This table gives calculated minimum direct gap, ionisation energy and electron affinity for 11 films with (100) faces. The method is HSE06, and the program is VASP 6.6.1. Before these calculations, all structures were relaxed with a different method, PBEsol.

\begin{tabular}{lrrrrr}
\hline
crystal & crystal structure & film & minimum direct gap (eV) & ionisation energy (eV) & electron affinity (eV) \\
\hline
GeO2(100) & P4\_12\_12 & 9.9 Å & 4.972 & 9.672 & 4.7 \\
SiO2(100) & P4\_12\_12 & 7.5 Å & 7.433 & 9.367 & 1.9 \\
TiO2(100) & P4\_2/mnm & 11.5 Å & 3.600 & 8.668 & 5.1 \\
ZrO2(100) & P4\_2/nmc & 3.6 Å & 5.240 & 7.126 & 2.0 \\
Zn2SeS(100) & Pmn2\_1 & 7.8 Å & 3.597 & 6.666 & 3.1 \\
YAgTe2(100) & P-42\_1m & 13.8 Å & 1.510 & 5.768 & 4.3 \\
Al5SbAs4(100) & I-4m2 & 8.2 Å & 1.890 & 5.449 & 4.0 \\
GaIn2As3(100) & I-4m2 & 4.2 Å & 1.882 & 5.449 & 3.6 \\
Pb2SeS(100) & P4/nmm & 8.6 Å & 1.679 & 4.861 & 3.3 \\
Si2Ge3Sn(100) & I-4m2 & 8.1 Å, H-capped & 1.538 & 4.755 & 3.2 \\
PbSnS2(100) & C2/m & 20.6 Å & 0.929 & 4.471 & 3.6 \\
\hline
\end{tabular}

Of all entries, SiO2(100) shows the largest minimum direct gap and PbSnS2(100) the smallest minimum direct gap. The ionisation energy and the minimum direct gap tend to rise together: a higher ionisation energy usually comes with a larger minimum direct gap. The tendency does not hold for YAgTe2(100) and Pb2SeS(100). The ionisation energy of YAgTe2(100) is higher (5.768 eV against 4.861 eV), but its minimum direct gap is smaller (1.510 eV against 1.679 eV). Among the 4 crystals that contain oxygen, the mean minimum direct gap is 5.311 eV. The other crystals give a mean of 1.861 eV.